Below are the c-axis lattice thermal conductivity at 300 K, transverse speed of sound, band gap and Poisson's ratio of 8 crystals of space group P-4m2 that contain arsenic. They were calculated with PBEsol. The program was VASP 6.6.1.

| crystal | c-axis lattice thermal conductivity at 300 K (W/(m K)) | transverse speed of sound (km/s) | band gap (eV) | Poisson's ratio |
|---|---|---|---|---|
| Ga4AsP3 | 34.2 | 3.4 | 1.30 | 0.243 |
| Al4AsP3 | 31.7 | 4.0 | 1.26 | 0.274 |
| Al3AsP2 | 26.3 | 3.9 | 1.20 | 0.274 |
| Al3InSb2As2 | 15.9 | 2.6 | 0.82 | 0.278 |
| In4AsP3 | 26.7 | 2.5 | 0.30 | 0.292 |
| In3AsP2 | 22.3 | 2.5 | 0.21 | 0.292 |
| GaInAs2 | 16.7 | 2.4 | 0.00 | 0.278 |
| ZnSnAs2 | 17.3 | 2.4 | 0.00 | 0.282 |

- Take Al4AsP3 1.26 eV, Ga4AsP3 1.30 eV, In4AsP3 0.30 eV. These crystals differ in one element only, which moves down its group. The band gap does not change in one direction throughout.
- Crystals with a larger band gap mostly have a higher transverse speed of sound as well.
- Ga4AsP3 and Al4AsP3 form an exception. Ga4AsP3 has the larger band gap of the two, with 1.30 eV against 1.26 eV. Its transverse speed of sound, however, is lower, with 3.4 km/s against 4.0 km/s.

The band gaps from PBEsol tend to be smaller than measured ones.